# Table of Poisson's ratio, transverse speed of sound, maximum zone-centre phonon frequency without LO shift and longitudinal speed of sound, crystals of space group Cm that contain oxygen

Calculations with SevenNet-0 in SevenNet gave the Poisson's ratio, transverse speed of sound, maximum zone-centre phonon frequency without LO shift and longitudinal speed of sound shown here. The set covers 9 crystals of space group Cm that contain oxygen.

```
crystal         Poisson's ratio  transverse speed of sound (km/s)  max. phonon at Γ, no LO shift (cm⁻¹)  longitudinal speed of sound (km/s)
NaSn2HO5                 0.3069                              2.27                                3619.0                                4.29
Ga2SiGeO7                0.3158                              3.40                                1007.9                                6.55
Y2HfGeO7                 0.3446                              2.66                                 869.5                                5.46
Hf2TiVO8                 0.3590                              2.82                                 782.4                                6.02
ZrHfGe2O8                0.3657                              2.66                                 886.6                                5.78
MgZn2CdO4                0.3685                              2.56                                 523.6                                5.60
K3TaNb2O9                0.3952                              2.28                                 840.9                                5.47
Sc2Al3InCu3O12           0.3957                              2.77                                 654.5                                6.65
MgCo3O4                  0.3966                              2.35                                 493.1                                5.69
```

In most cases, where the Poisson's ratio is higher, the maximum zone-centre phonon frequency without LO shift is lower. The trend fails for ZrHfGe2O8 against Y2HfGeO7. Poisson's ratio: 0.3657 and 0.3446. Maximum zone-centre phonon frequency without LO shift: 886.6 cm⁻¹ and 869.5 cm⁻¹. The maximum zone-centre phonon frequency without LO shift of ZrHfGe2O8 is higher despite the higher Poisson's ratio. Top of the range in maximum zone-centre phonon frequency without LO shift: NaSn2HO5, 3619.0 cm⁻¹. Bottom: MgCo3O4, 493.1 cm⁻¹.